Minimum direct gaps of crystals that contain sulfur

We calculated the minimum direct gaps of 10 crystals that contain sulfur with PBE0, using VASP, and the results are collected in the table. The crystal structures were relaxed beforehand with PBE. The column for mean atomic mass is determined by the formula alone, not by the calculations.

```
crystal      structure  mean atomic mass (u)  minimum direct gap (eV)
Au4SeS            Amm2                   150                    1.713
Ba3Sr3Sn2S2      P-4m2                    98                    0.857
PbSnS2            R-3m                    98                    0.954
HfSeS              R3m                    97                    1.739
AgSbS2             R3m                    73                    2.236
HfSnS4              Pc                    71                    2.026
In2S3             R-3c                    65                    2.072
Mg2TeS           P-4m2                    52                    3.232
ZrTiS4          P4/nbm                    45                    1.889
BeS           wurtzite                    21                    6.932
```

- The minimum direct gap spans from 0.857 eV for Ba3Sr3Sn2S2 up to 6.932 eV for BeS.
- On the whole, crystals with a higher mean atomic mass have a smaller minimum direct gap, though there are exceptions.
- AgSbS2 does not fit this tendency: its mean atomic mass is higher than that of ZrTiS4 (73 u against 45 u), yet its minimum direct gap is larger (2.236 eV against 1.889 eV).